## Calculated maximum zone-centre phonon frequency without LO shift and minimum optical phonon frequency for crystals of space group C2/m

This table lists the maximum zone-centre phonon frequency without LO shift and minimum optical phonon frequency of 16 crystals of space group C2/m, as calculated with SevenNet-0 in SevenNet. The mean atomic mass is not a calculated result but follows from the formula.

| crystal | max. phonon at Γ, no LO shift (cm⁻¹) | mean atomic mass (u) | min. optical phonon at Γ (cm⁻¹) |
|---|---|---|---|
| Na2VFeO4 | 513.8 | 27.1 | 126.2 |
| Sc5AlN6 | 609.4 | 28.0 | -93.5 |
| SrZrC4 | 1669.2 | 37.8 | 101.9 |
| AlInO3 | 743.3 | 38.0 | -78.2 |
| Na4CuAuP2 | 366.8 | 51.8 | 67.7 |
| Sr4TaRhO8 | 746.3 | 54.5 | 61.7 |
| Sr2HfRuO6 | 753.3 | 55.1 | 32.3 |
| Ge6SeS5 | 176.2 | 56.3 | -184.5 |
| MnFe2CoNi8 | 289.8 | 57.9 | 103.5 |
| HfNb5N6 | 605.0 | 60.6 | 74.0 |
| ZrTaSi4 | 385.8 | 64.1 | 62.5 |
| ZrAlW2C4 | 670.4 | 66.7 | -114.0 |
| Hf2VWC4 | 675.1 | 80.0 | 65.6 |
| GaBSb2 | 423.4 | 81.0 | 55.3 |
| Bi4SbIO4 | 360.0 | 114.9 | -37.8 |
| SrYbMg4Bi4 | 217.9 | 119.4 | 25.5 |

Minimum optical phonon frequency ranges from -184.5 cm⁻¹ for Ge6SeS5 to 126.2 cm⁻¹ for Na2VFeO4. For this set of crystals, minimum optical phonon frequency and mean atomic mass vary without any clear connection.

Negative entries in the frequency table below should be read as imaginary frequencies. Where they occur, the structure is not stable in this form. These results do not establish that all of the crystals can be made, and some exist only on paper.